Point defects in crystals that contain silicon: distance to the site's neighbours and change in volume per atom

Calculations with GFN1-xTB, carried out in tblite, yielded the distance to the site's neighbours and change in volume per atom of the 12 point defects in crystals that contain silicon shown in the table.

```json
[
  {"crystal": "Si4PbC5", "crystal structure": "R3m", "defect": "Ge-doped, cell of 40 atoms", "mean distance to neighbours (Å)": 2.05, "change in volume (%)": 0.34},
  {"crystal": "SiC", "crystal structure": "R-3m", "defect": "Ga-doped, cell of 28 atoms", "mean distance to neighbours (Å)": 2.13, "change in volume (%)": 1.27},
  {"crystal": "Si5Ge3", "crystal structure": "P3m1", "defect": "P-doped, −3% biaxial strain in the (0001) plane, cell of 32 atoms", "mean distance to neighbours (Å)": 2.41, "change in volume (%)": 0.00},
  {"crystal": "Si8Ge3Sn", "crystal structure": "P3m1", "defect": "Al-doped, cell of 36 atoms", "mean distance to neighbours (Å)": 2.46, "change in volume (%)": 0.78},
  {"crystal": "SiGe", "crystal structure": "Amm2", "defect": "6.25% Al, −1.2% biaxial strain in the (100) plane", "mean distance to neighbours (Å)": 2.48, "change in volume (%)": 0.44},
  {"crystal": "Si4Ge3Sn", "crystal structure": "P3m1", "defect": "25% Al", "mean distance to neighbours (Å)": 2.52, "change in volume (%)": 4.81},
  {"crystal": "Si2GeSn", "crystal structure": "R3m", "defect": "P-doped, cell of 28 atoms", "mean distance to neighbours (Å)": 2.53, "change in volume (%)": -1.07},
  {"crystal": "SiGe5Sn2", "crystal structure": "P3m1", "defect": "5% Ga", "mean distance to neighbours (Å)": 2.56, "change in volume (%)": -0.43},
  {"crystal": "CoSi", "crystal structure": "P2_13", "defect": "Ni-doped, cell of 32 atoms", "mean distance to neighbours (Å)": 2.60, "change in volume (%)": 0.33},
  {"crystal": "Si3Ge", "crystal structure": "R3m", "defect": "Sb-doped, +1.5% biaxial strain in the (0001) plane, cell of 28 atoms", "mean distance to neighbours (Å)": 2.63, "change in volume (%)": 0.63},
  {"crystal": "Si3Sn", "crystal structure": "P-4m2", "defect": "25% In", "mean distance to neighbours (Å)": 2.65, "change in volume (%)": -0.52},
  {"crystal": "Si2Ge3Sn", "crystal structure": "P3m1", "defect": "16.7% Sb", "mean distance to neighbours (Å)": 2.71, "change in volume (%)": 2.60}
]
```

The largest change in volume per atom in the table is found for Si4Ge3Sn with 25% Al (4.81 %), the smallest for P-doped Si2GeSn (-1.07 %). In the present data, the distance to the site's neighbours and the change in volume per atom are not related in any evident way. Although the distance to the site's neighbours is almost equal for Si4Ge3Sn with 25% Al (2.52 Å) and P-doped Si2GeSn (2.53 Å), the change in volume per atom differs markedly, being 4.81 % and -1.07 % respectively.